This table lists 9 crystals of four elements with their c-axis lattice thermal conductivity at 300 K and elastic constant C11. All values were calculated with PET-OMat-S+D3(BJ) in UPET 0.3.1.

```
crystal       structure  c-axis lattice thermal conductivity at 300 K (W/(m K))  C11 (GPa)
AlAgHg2Te4        I-42m                                                       1      55.04
YScIn2N4            R3m                                                       6     329.32
ScAlIn2N4           R3m                                                       6     363.54
LiGeBS4             I-4                                                       8      77.59
Ga4In2Sb3As3       P3m1                                                       9      96.80
Al2BAsP2          I-4m2                                                      17     176.28
Al2InAsP2         I-4m2                                                      20     134.02
Al4Sb2AsP         I-42m                                                      25      96.46
AlGaIn2P4         P-4m2                                                      28     131.71
```

In this table, c-axis lattice thermal conductivity at 300 K and elastic constant C11 show no clear relation. At the top end of the elastic constant C11 range stands ScAlIn2N4 with 363.54 GPa. The bottom end is AlAgHg2Te4 with 55.04 GPa. For the crystals that contain indium, 5 in number, the mean elastic constant C11 is 211.08 GPa. The rest come to 101.34 GPa.